### Quasiparticle mass enhancement, maximum instantaneous d-shell moment and Sommerfeld coefficient across crystals that contain vanadium

For 16 crystals that contain vanadium, the table gives the quasiparticle mass enhancement, maximum instantaneous d-shell moment and Sommerfeld coefficient as calculated with PBEsol+DMFT in w2dynamics. The geometries used here were relaxed with r2SCAN beforehand. The calculations assume a paramagnet at 600 K.

```
crystal                   mass enhancement  max. instantaneous moment of a d shell (μB)  Sommerfeld coefficient γ (mJ/(K²·mol of atoms))
Ti2V2Si4As3P (I4mm)                   1.14                                        1.821                                              1.0
VWSiC (Pmm2)                          1.16                                        1.817                                              1.4
Ta2VWN4 (P3m1)                        1.06                                        1.688                                              0.7
V2W3N5 (P-6m2)                        1.14                                        1.729                                              1.3
VPt2 (Immm)                           1.26                                        1.910                                              2.1
VMn3 (Cu3Au type)                     1.83                                        2.176                                              6.4
VPb2O4 (I4/mmm)                       2.11                                        1.594                                              5.1
VAlCo2 (P4/mmm)                       1.84                                        1.938                                              8.5
VRu (CsCl type)                       1.38                                        1.890                                              5.1
Zr3VC4 (Cmmm)                         1.12                                        1.737                                              1.0
TiV3Co8 (P-4m2)                       1.62                                        2.077                                              8.3
SrVO3 (cubic perovskite)              1.64                                        1.578                                              1.6
VSb3N5 (Cm)                           1.02                                        1.584                                              0.6
TiVGe (I4/mmm)                        1.24                                        1.851                                              1.6
VPt (Pmma)                            1.49                                        1.971                                              3.3
ZrV3N4 (Pm-3m)                        2.22                                        1.937                                              4.3
```

Of all entries, VAlCo2 has the largest Sommerfeld coefficient (8.5 mJ/(K²·mol of atoms)) and VSb3N5 the smallest Sommerfeld coefficient (0.6 mJ/(K²·mol of atoms)). Where the Sommerfeld coefficient is larger, the quasiparticle mass enhancement is usually larger too. TiV3Co8 and ZrV3N4 are an exception. With 8.3 mJ/(K²·mol of atoms) against 4.3 mJ/(K²·mol of atoms), TiV3Co8 has the larger Sommerfeld coefficient, yet its quasiparticle mass enhancement of 1.62 is smaller than the 2.22 of ZrV3N4. A further exception: with 5.1 mJ/(K²·mol of atoms) against 1.6 mJ/(K²·mol of atoms), VRu has a larger Sommerfeld coefficient than SrVO3, yet a smaller quasiparticle mass enhancement (1.38 against 1.64).